### Crystals that contain lead: computed band gaps

We calculate the band gaps of 11 crystals that contain lead with LDA, using VASP, and collect the results in the table below. The crystal structures stem from an earlier relaxation with r2SCAN. The column for the mean atomic mass follows from each formula and needs no calculation.

| crystal | structure | mean atomic mass (u) | band gap (eV) |
|---|---|---|---|
| ZnPbTe2 | I4/mcm | 132 | 0.00 |
| CdSn2Pb3Se6 | Cmmm | 120 | 0.00 |
| LaAlPb | I4_1md | 124 | 0.00 |
| RhPb | P6/mmm | 155 | 0.00 |
| Zn2PbN2 | P2/m | 73 | 0.00 |
| Pb3Se2S | Immm | 135 | 0.23 |
| Pb4TeS3 | R-3m | 132 | 0.40 |
| Mg2PbS3 | P-3m1 | 59 | 1.12 |
| Cs2SnPbF6 | P4/mmm | 71 | 1.80 |
| MgTi2PbO6 | Pmm2 | 42 | 2.55 |
| SnPbF4 | C222_1 | 67 | 3.07 |

Sorting by band gap, we find that the mean atomic mass mostly falls as the band gap rises. A comparison of Pb4TeS3 and Zn2PbN2 runs against this tendency. Pb4TeS3 has the larger band gap of the two (0.40 eV against 0.00 eV), while its mean atomic mass (132 u) is higher than that of Zn2PbN2 (73 u). For the 3 crystals that contain tin, the mean band gap is 1.62 eV, compared with 0.54 eV for the rest.

As a rule, LDA gives band gaps below the measured ones.